Films that contain gallium: electron affinity, ionisation energy and minimum direct gap

The following table presents calculated values of the electron affinity, ionisation energy and minimum direct gap for 9 films that contain gallium. The calculations were performed in CP2K 2026.2 with PBE+D3(BJ). The crystal structures used in these calculations had previously been relaxed with PBE.

```
crystal,crystal structure,film,electron affinity (eV),ionisation energy (eV),minimum direct gap (eV)
Al4GaAs5(11-20),R3m,6.1 Å,5.022,5.4,0.401
GaInSb2(11-20),R3m,6.8 Å,4.437,4.6,0.464
GaInAsN(11-20),R3m,5.6 Å,4.524,4.7,0.513
Ga5Bi2Sb3(110),–,"11 Å, Bi at the surface",3.793,4.1,0.525
Ga2CS(11-20),R3m,8.8 Å,4.359,5.0,0.673
Ga2In3As5(010),Cm,6.4 Å,4.339,4.8,0.840
GaAlSb2(11-20),R3m,8.8 Å,3.966,4.7,1.013
AgGaS2(110),I-42d,8.2 Å,4.392,6.0,1.674
AlGa2InP4(010),Cm,4.0 Å,3.682,5.7,2.149
```

The minimum direct gap and the electron affinity tend to move in opposite directions: crystals with a larger minimum direct gap mostly show a smaller electron affinity. AgGaS2(110) departs from this tendency: its minimum direct gap is larger than that of Ga5Bi2Sb3(110) (1.674 eV against 0.525 eV), yet its electron affinity is larger (4.392 eV against 3.793 eV).

A mean electron affinity of 4.628 eV is found for the 3 crystals that contain arsenic, compared with 4.105 eV for the rest of the table. The largest electron affinity in the table belongs to Al4GaAs5(11-20), at 5.022 eV, while the smallest is that of AlGa2InP4(010), at 3.682 eV.